Below are 11 crystals with the spinel structure with their band gaps. The values come from calculations with revPBE, run in GPAW. The structures come from an earlier relaxation with PBE. The mean atomic mass comes from the formula, not from the calculations.

| crystal | mean atomic mass (u) | band gap (eV) |
|---|---|---|
| Al2CdSe4 | 68.89 | 1.343 |
| Y2MgSe4 | 74.00 | 1.418 |
| Cr2CuS4 | 42.25 | 0.000 |
| ZnIn2O4 | 51.29 | 1.258 |
| Cd2SnO4 | 58.22 | 0.174 |
| ZnAl2O4 | 26.19 | 3.900 |
| Cr2CdSe4 | 76.04 | 0.467 |
| CaY2Se4 | 76.25 | 2.245 |
| Y2CdSe4 | 86.59 | 0.698 |
| Y2ZnSe4 | 79.87 | 0.326 |
| Y2MnSe4 | 78.38 | 0.635 |

The band gap is largest for ZnAl2O4 (3.900 eV) and smallest for Cr2CuS4 (0.000 eV). The band gap varies without a clear pattern as the mean atomic mass changes. For Cr2CdSe4, the mean atomic mass is 76.04 u and the band gap is 0.467 eV. For CaY2Se4, they are 76.25 u and 2.245 eV. So the mean atomic mass matches closely, but the band gap clearly differs. revPBE tends to give band gaps below the measured ones.